Calculated outward shift of the neighbours, maximum shift of a host atom and defect formation energy for tantalum vacancies

This table covers outward shift of the neighbours, maximum shift of a host atom and defect formation energy for 12 tantalum vacancies. The numbers come from calculations. They were run in UPET with PET-OMAD-S.

| crystal | crystal structure | defect | mean outward shift of neighbours (Å) | max. shift of a host atom (Å) | defect formation energy (eV) |
|---|---|---|---|---|---|
| TaWSiC | C2/m | Ta vacancy (16-fold site), +1.2% biaxial strain in the (001) plane, cell of 23 atoms | 0.06 | 0.15 | 1.5 |
| Ta5Ge3 | I4/mcm | Ta vacancy (4-fold site), cell of 31 atoms | −0.21 | 0.22 | 1.7 |
| Sc5Ta5Ge6 | Pm | Ta vacancy (site 1 of 4), cell of 31 atoms | −0.08 | 0.16 | 1.8 |
| Ta | bcc | Ta vacancy, cell of 31 atoms | −0.10 | 0.10 | 3.0 |
| TaNbP2 | Cm | Ta vacancy (site 1 of 3), cell of 35 atoms | −0.03 | 0.06 | 3.6 |
| Ta3WMo3 | R3m | Ta vacancy (site 1 of 3), cell of 27 atoms | −0.02 | 0.11 | 4.0 |
| TaVC2 | R-3m | Ta vacancy, cell of 27 atoms | −0.02 | 0.12 | 4.3 |
| Ta3Nb2C5 | C2/m | Ta vacancy (site 2 of 2), cell of 29 atoms | 0.02 | 0.11 | 4.4 |
| Ta3NbC4 | R-3m | Ta vacancy (site 1 of 2), cell of 31 atoms | 0.02 | 0.08 | 4.5 |
| Ta2NbC3 | P-3m1 | Ta vacancy, cell of 23 atoms | 0.03 | 0.09 | 4.6 |
| Ta2C | CdI2 type | Ta vacancy, cell of 26 atoms | 0.05 | 0.05 | 4.7 |
| Zr3Ta3Al2C4 | P-3m1 | Ta vacancy (6-fold site), cell of 35 atoms | 0.07 | 0.09 | 6.9 |

The top value of the defect formation energy belongs to the Ta vacancy in Zr3Ta3Al2C4: 6.9 eV. The bottom value belongs to the Ta vacancy in TaWSiC: 1.5 eV. The defect formation energy tends to go against the maximum shift of a host atom. Crystals whose maximum shift of a host atom is larger mostly have a defect formation energy that is lower.

An exception is the Ta vacancy in TaVC2 compared with the Ta vacancy in Ta. Its maximum shift of a host atom is larger: 0.12 Å versus 0.10 Å. Its defect formation energy is higher: 4.3 eV versus 3.0 eV. The Ta vacancy in Ta3Nb2C5 and the Ta vacancy in TaNbP2 likewise go against the tendency. The maximum shift of a host atom of the Ta vacancy in Ta3Nb2C5 is 0.11 Å, and that of the Ta vacancy in TaNbP2 is 0.06 Å. The larger maximum shift of a host atom belongs to the Ta vacancy in Ta3Nb2C5. Even so, the Ta vacancy in Ta3Nb2C5 has the higher defect formation energy. Its value is 4.4 eV, compared with 3.6 eV for the Ta vacancy in TaNbP2. Averages help here. The 7 crystals that contain carbon reach a mean defect formation energy of 4.4 eV. The rest give a mean of 2.8 eV.